A table of computed density and volume per atom for crystals that contain carbon

Computed values of the density and volume per atom are given for 11 crystals that contain carbon. We used PBE within VASP 6.6.1. The calculations do not produce the mean atomic mass. We obtain it from the formula of each crystal.

```json
[
  {"crystal": "ZrTi3C4 (Cmmm)", "density (g/cm³)": 5.4, "mean atomic mass (u)": 35, "volume per atom (Å³)": 10.93},
  {"crystal": "NbC4 (P6/mmm)", "density (g/cm³)": 3.4, "mean atomic mass (u)": 28, "volume per atom (Å³)": 13.59},
  {"crystal": "Tm2MgC2 (Pmmn)", "density (g/cm³)": 7.4, "mean atomic mass (u)": 77, "volume per atom (Å³)": 17.22},
  {"crystal": "ZrTi3C4 (Pm-3m)", "density (g/cm³)": 5.3, "mean atomic mass (u)": 35, "volume per atom (Å³)": 10.98},
  {"crystal": "SnC2 (Pn-3m)", "density (g/cm³)": 4.2, "mean atomic mass (u)": 48, "volume per atom (Å³)": 18.63},
  {"crystal": "Ti2CCl2 (I4/mmm)", "density (g/cm³)": 3.6, "mean atomic mass (u)": 36, "volume per atom (Å³)": 16.37},
  {"crystal": "KC (P6/mmm)", "density (g/cm³)": 1.7, "mean atomic mass (u)": 26, "volume per atom (Å³)": 24.26},
  {"crystal": "LaC (zinc blende)", "density (g/cm³)": 5.2, "mean atomic mass (u)": 75, "volume per atom (Å³)": 24.08},
  {"crystal": "Si5C3 (P-4m2)", "density (g/cm³)": 3.0, "mean atomic mass (u)": 22, "volume per atom (Å³)": 12.35},
  {"crystal": "Ti2C5 (P-3m1)", "density (g/cm³)": 3.9, "mean atomic mass (u)": 22, "volume per atom (Å³)": 9.40},
  {"crystal": "Y2MgC2 (R-3m)", "density (g/cm³)": 4.0, "mean atomic mass (u)": 45, "volume per atom (Å³)": 18.81}
]
```

Among these crystals, the density is highest for Tm2MgC2 (7.4 g/cm³). It is lowest for KC (1.7 g/cm³). We observe a positive trend between the mean atomic mass and the density. Exceptions may occur. The trend does not hold for SnC2 and ZrTi3C4 (Cmmm). SnC2 has a mean atomic mass of 48 u, which is higher than the 35 u of ZrTi3C4 (Cmmm). Its density of 4.2 g/cm³ is still lower than the 5.4 g/cm³ of ZrTi3C4 (Cmmm). Although its atoms are heavier, SnC2 is less dense than ZrTi3C4 (Cmmm). Its atoms take up more room, at 18.63 Å³ against 10.93 Å³ per atom. Density equals mean atomic mass over volume per atom. The larger volume of SnC2 fully accounts for its lower density.